Calculated surface energy and work function of films with (010) faces

The table below lists the surface energy and work function of 16 films with (010) faces, all calculated with PBEsol in GPAW.

```
crystal          crystal structure    film  surface energy (J/m²)  work function (eV)
PtIr(010)                     Pmmn  11.6 Å                   2.82                5.69
Pt2TeSe2S(010)                  Cm   5.7 Å                   0.94                5.27
NbMo5(010)                    Cmmm   6.7 Å                   3.09                4.81
TiTa(010)                     Cmmm   9.2 Å                   2.28                4.73
TaNb3AsP3(010)                  Cm   6.7 Å                   2.81                4.70
TiMo2S4(010)                  C2/m   4.7 Å                   1.14                4.68
CrSb2(010)                    Pnnm  13.5 Å                   1.05                4.60
TiNiGe(010)                   Pnma   7.4 Å                   2.46                4.49
AlCuAg2(010)                    Cm   5.9 Å                   1.35                4.36
TiAl4Ni(010)                  Amm2   7.8 Å                   1.65                4.27
Pt2Te3Se(010)                   Cm   4.0 Å                   0.65                4.23
Al4Co3(010)                     Cm   6.8 Å                   2.38                4.16
Zr2ZnAl2Ni(010)               C2/m   5.7 Å                   1.93                4.16
SrLaPd4As4(010)               C2/m   4.3 Å                   0.95                4.09
Ti3CN2(010)                   C2/c   9.0 Å                   3.56                3.72
ZrHf3CN(010)                  Amm2  15.1 Å                   2.29                3.45
```

In this set, no crystal exceeds PtIr(010) in work function (5.69 eV), and none falls below ZrHf3CN(010) (3.45 eV). No clear connection between the work function and the surface energy emerges from these data.

Averaged over the 3 crystals that contain platinum, the work function is 5.06 eV, compared with 4.32 eV for the remaining ones. With a work function of 4.70 eV for TaNb3AsP3(010) and 4.68 eV for TiMo2S4(010), the two crystals are close in this respect, but their surface energy values of 2.81 J/m² and 1.14 J/m² are clearly apart.